Crystals that contain aluminium: density, volume per atom and formation energy

For 10 crystals that contain aluminium we list here the density, volume per atom and formation energy, which were obtained from calculations with PW91, carried out in SIESTA. The mean atomic mass is listed alongside the calculated values, although it follows simply from the composition given by the formula.

```
crystal      structure  density (g/cm³)  volume per atom (Å³)  mean atomic mass (u)  formation energy (eV/atom)
Sc2Al3GaN6        P3m1              4.6                  9.77                    27                      -1.465
AlGa3O6             R3              5.6                  9.79                    33                      -2.165
Sc2AlGaO6           R3              4.4                 10.55                    28                      -3.052
Al2GaN3           P3m1              4.1                 11.08                    28                      -1.281
AlNiCu            P3m1              6.6                 12.51                    50                      -0.150
Al4Ni3Pt            R3              7.6                 13.07                    60                      -0.756
AlInNi2Cu2        P3m1              7.6                 14.07                    64                       0.112
Al4Ni3Cu2Pt       P3m1              7.1                 14.15                    61                      -0.449
Y2AlInN4          P3m1              4.9                 16.00                    47                      -1.173
AlGaAsN           P3m1              4.4                 17.34                    46                      -0.341
```

Of the crystals listed, AlInNi2Cu2 has the highest formation energy, 0.112 eV/atom, and Sc2AlGaO6 the lowest, at -3.052 eV/atom. A tendency can be seen between the two properties, in that a higher formation energy usually comes with a higher mean atomic mass. The tendency does not hold everywhere. Compared with Al4Ni3Cu2Pt, AlNiCu has the higher formation energy (-0.150 eV/atom against -0.449 eV/atom) but a mean atomic mass that is lower, 50 u against 61 u. Whether all of these crystals can be made is not something these calculations can tell, and several of them are known only on paper.